**Table of density of states near the Fermi level and formation energy for crystals of space group Pmmn**

For 6 crystals of space group Pmmn, the table shows the density of states near the Fermi level and formation energy. These were obtained from PBEsol calculations in GPAW 26.7.0. The column with the mean atomic mass is not a computed result. It is derived from the formula.

\begin{tabular}{lrrr}
\hline
crystal & DOS within 0.2 eV of the Fermi level (states/eV per atom) & mean atomic mass (u) & formation energy (eV/atom) \\
\hline
TiV & 1.37 & 49.40 & 0.15 \\
TiTa & 1.09 & 114.41 & 0.11 \\
TiNb & 1.13 & 70.39 & 0.10 \\
Ag3Sb & 0.23 & 111.34 & 0.02 \\
NiAg2Sn & 0.41 & 98.29 & 0.00 \\
InAu2Sb & 0.32 & 157.63 & -0.16 \\
\hline
\end{tabular}

The table shows a link between the two properties. A higher formation energy mostly comes with a higher density of states near the Fermi level. TiTa and TiNb go against this tendency. The formation energy of TiTa is higher, 0.11 eV/atom against 0.10 eV/atom. Yet its density of states near the Fermi level is lower, 1.09 states/eV per atom against 1.13 states/eV per atom. Consider TiV 1.37 states/eV per atom, TiNb 1.13 states/eV per atom, TiTa 1.09 states/eV per atom. Only one element changes, going down its group. The density of states near the Fermi level drops each time.